The table summarizes PET-OMat-S results from UPET 0.3.1 for the change in volume per atom and substitution energy of 8 manganese-doped crystals.

```
crystal     crystal structure                      defect  change in volume (%)  substitution energy (eV)
Sc4InN5                  I4/m  Mn-doped, cell of 30 atoms                −1.843                      4.03
Ti3VAl2C2                P3m1  Mn-doped, cell of 32 atoms                −1.531                      1.24
Mg2ZnAuSn2                R3m  Mn-doped, cell of 24 atoms                −1.349                      0.85
Ta                        bcc  Mn-doped, cell of 32 atoms                −1.169                     −0.04
TaN                  P6_3/mmc  Mn-doped, cell of 32 atoms                −1.075                      2.19
V                         bcc  Mn-doped, cell of 32 atoms                −0.814                     −0.71
Rh                        fcc  Mn-doped, cell of 27 atoms                −0.525                     −0.47
ZnCu2GeSe4              I-42m  Mn-doped, cell of 32 atoms                 1.614                      0.06
```

In this set the change in volume per atom and the substitution energy pull in opposite directions: where the change in volume per atom is larger, the substitution energy is mostly lower. Not every crystal follows this pattern. Compare Mn-doped TaN and Mn-doped Mg2ZnAuSn2, whose change in volume per atom values are −1.075 % and −1.349 %, respectively. Although the change in volume per atom of Mn-doped TaN is larger, its substitution energy (2.19 eV) is higher than that of Mn-doped Mg2ZnAuSn2 (0.85 eV).

The tendency fails for Mn-doped ZnCu2GeSe4 and Mn-doped V too. Here Mn-doped ZnCu2GeSe4 is the one with the larger change in volume per atom, 1.614 % as opposed to −0.814 %, while its substitution energy is higher than that of Mn-doped V (0.06 eV and −0.71 eV). At one end of the range sits Mn-doped ZnCu2GeSe4, with a change in volume per atom of 1.614 %. At the other end is Mn-doped Sc4InN5, with −1.843 %. Defect energies are given for neutral defects, with atoms exchanged with the pure elements.